**Calculated band gap, density and volume per atom of crystals of space group Fm-3m that contain antimony**

For 13 crystals of space group Fm-3m that contain antimony, the band gap, density and volume per atom were calculated with PBE using Quantum ESPRESSO, and the results are collected in the following table.

```
crystal    band gap (eV)  density (g/cm³)  volume per atom (Å³)
K3Sb                0.74              2.6                 38.41
Ni3Sb               0.00              9.4                 13.09
Pt7Sb               0.00             19.0                 16.24
K2NbSbO6            2.00              5.0                 13.02
Ca2SbPS6            0.00              3.2                 22.38
SbF3                3.43              6.4                 11.56
Cs3Sb               0.63              4.3                 50.74
Na2NbSbO6           2.52              4.8                 12.45
Ca2SbPSe6           0.00              4.4                 26.74
Sr2SbPO6            1.99              5.5                 12.69
Tl3SbCl6            1.42              4.3                 36.24
Ca2SbPO6            2.05              4.5                 12.18
Pb2SbPO6            1.94              8.5                 12.97
```

Separating the table into the 5 crystals that contain oxygen and the rest gives mean values of the band gap of 2.10 eV and 0.78 eV respectively. Sorting the crystals by band gap reveals a general tendency for the volume per atom to be smaller where the band gap is larger. The trend does not hold for every pair. For Tl3SbCl6 the band gap is 1.42 eV, larger than the 0.00 eV of Ni3Sb, but the volume per atom of Tl3SbCl6 is 36.24 Å³, which is larger than the 13.09 Å³ found for Ni3Sb.